### Densities of states near the Fermi level of crystals that contain antimony

For 6 crystals that contain antimony we calculated the densities of states near the Fermi level with PBEsol in Quantum ESPRESSO 7.5, and the table collects those values. You get the mean atomic mass straight from the formula, so it isn't a calculated result.

| crystal | structure | mean atomic mass (u) | DOS within 0.2 eV of the Fermi level (states/eV per atom) |
|---|---|---|---|
| V3BiSb | R-3m | 97 | 1.083 |
| InSb | R-3m | 118 | 0.560 |
| SbTe | NiAs type | 125 | 0.527 |
| TiGaSb | Fdd2 | 80 | 0.386 |
| Ga3Sb2P5 | R3m | 61 | 0.277 |
| CaZn2SbAs | P3m1 | 74 | 0.035 |

The density of states near the Fermi level spans from 0.035 states/eV per atom for CaZn2SbAs up to 1.083 states/eV per atom for V3BiSb. There's a tendency here. Where the density of states near the Fermi level is higher, the mean atomic mass is usually higher as well. Not every crystal fits, though. V3BiSb has a density of states near the Fermi level of 1.083 states/eV per atom against 0.527 states/eV per atom for SbTe, but its mean atomic mass, at 97 u, is lower than the 125 u of SbTe.